### Survey of crystals that contain copper: maximum atomic spin moment and formation energy

Calculations with PBE in VASP 6.6.1 give the maximum atomic spin moment and formation energy of the 12 crystals that contain copper listed below. The mean atomic mass is not a calculated result. It follows directly from the formula.

```json
[
  {"crystal": "Cu2P2O7", "structure": "C2/m", "max. spin moment of an atom (μB)": 0.62, "mean atomic mass (u)": 27.4, "formation energy (eV/atom)": -1.59},
  {"crystal": "BaCu2B2O6", "structure": "I4/mcm", "max. spin moment of an atom (μB)": 0.58, "mean atomic mass (u)": 34.7, "formation energy (eV/atom)": -1.92},
  {"crystal": "ZnCuO2", "structure": "P-4m2", "max. spin moment of an atom (μB)": 0.51, "mean atomic mass (u)": 40.2, "formation energy (eV/atom)": -0.88},
  {"crystal": "Zn3CuO4", "structure": "Cm", "max. spin moment of an atom (μB)": 0.56, "mean atomic mass (u)": 40.5, "formation energy (eV/atom)": -1.15},
  {"crystal": "FeCuSO", "structure": "P3m1", "max. spin moment of an atom (μB)": 3.58, "mean atomic mass (u)": 41.9, "formation energy (eV/atom)": -0.50},
  {"crystal": "Al4CoNiCu2", "structure": "P4/mmm", "max. spin moment of an atom (μB)": 0.54, "mean atomic mass (u)": 44.1, "formation energy (eV/atom)": -0.43},
  {"crystal": "CuSnO3", "structure": "R-3", "max. spin moment of an atom (μB)": 0.57, "mean atomic mass (u)": 46.1, "formation energy (eV/atom)": -1.05},
  {"crystal": "V4Cu2C", "structure": "Fd-3m", "max. spin moment of an atom (μB)": 0.00, "mean atomic mass (u)": 49.0, "formation energy (eV/atom)": -0.11},
  {"crystal": "Ti6CoCu", "structure": "P-6m2", "max. spin moment of an atom (μB)": 0.06, "mean atomic mass (u)": 51.2, "formation energy (eV/atom)": 0.00},
  {"crystal": "Co7Cu3", "structure": "P3m1", "max. spin moment of an atom (μB)": 1.66, "mean atomic mass (u)": 60.3, "formation energy (eV/atom)": 0.07},
  {"crystal": "CoCu", "structure": "R-3m", "max. spin moment of an atom (μB)": 1.60, "mean atomic mass (u)": 61.2, "formation energy (eV/atom)": 0.13},
  {"crystal": "Fe2Cu9Bi2Sb", "structure": "Amm2", "max. spin moment of an atom (μB)": 2.82, "mean atomic mass (u)": 87.4, "formation energy (eV/atom)": 0.21}
]
```

The formation energy ranges from -1.92 eV/atom for BaCu2B2O6 to 0.21 eV/atom for Fe2Cu9Bi2Sb. The mean atomic mass and the formation energy tend to rise together: a higher mean atomic mass usually comes with a higher formation energy. CuSnO3 and FeCuSO go against the tendency. With 46.1 u against 41.9 u, the mean atomic mass of CuSnO3 is higher, while its formation energy, -1.05 eV/atom, is lower than that of FeCuSO, -0.50 eV/atom.